Values of density of states near the Fermi level and net spin moment per atom are given for 11 crystals that contain vanadium. They were obtained from r2SCAN calculations run in VASP.

<table>
<tr><th>crystal</th><th>structure</th><th>DOS within 0.2 eV of the Fermi level (states/eV per atom)</th><th>net moment per atom (μB)</th></tr>
<tr><td>V3Pd3Pt2Ge2</td><td>P3m1</td><td>0.811</td><td>0.718</td></tr>
<tr><td>TaVP2</td><td>P4/mmm</td><td>0.519</td><td>0.546</td></tr>
<tr><td>Ca2TiVO6</td><td>P4/mmm</td><td>0.178</td><td>0.100</td></tr>
<tr><td>Zr2HfVN4</td><td>C2/m</td><td>0.204</td><td>0.214</td></tr>
<tr><td>V2CoNi2Si4</td><td>P3m1</td><td>0.408</td><td>0.168</td></tr>
<tr><td>VNiO3</td><td>R-3</td><td>0.519</td><td>0.600</td></tr>
<tr><td>SrZrVPbO6</td><td>F-43m</td><td>0.342</td><td>0.100</td></tr>
<tr><td>V2IrRuO6</td><td>R3</td><td>0.502</td><td>0.300</td></tr>
<tr><td>VCdO3</td><td>I4/mcm</td><td>0.346</td><td>0.200</td></tr>
<tr><td>VFeO3</td><td>R3c</td><td>0.886</td><td>1.156</td></tr>
<tr><td>VNiP</td><td>half-Heusler</td><td>0.649</td><td>0.667</td></tr>
</table>

The density of states near the Fermi level ranges from 0.178 states/eV per atom for Ca2TiVO6 to 0.886 states/eV per atom for VFeO3. The table shows a broad positive relation between net spin moment per atom and density of states near the Fermi level: a larger net spin moment per atom usually accompanies a higher density of states near the Fermi level. Counter to this, Zr2HfVN4 combines a larger net spin moment per atom than V2CoNi2Si4 (0.214 μB against 0.168 μB) with a lower density of states near the Fermi level (0.204 states/eV per atom against 0.408 states/eV per atom).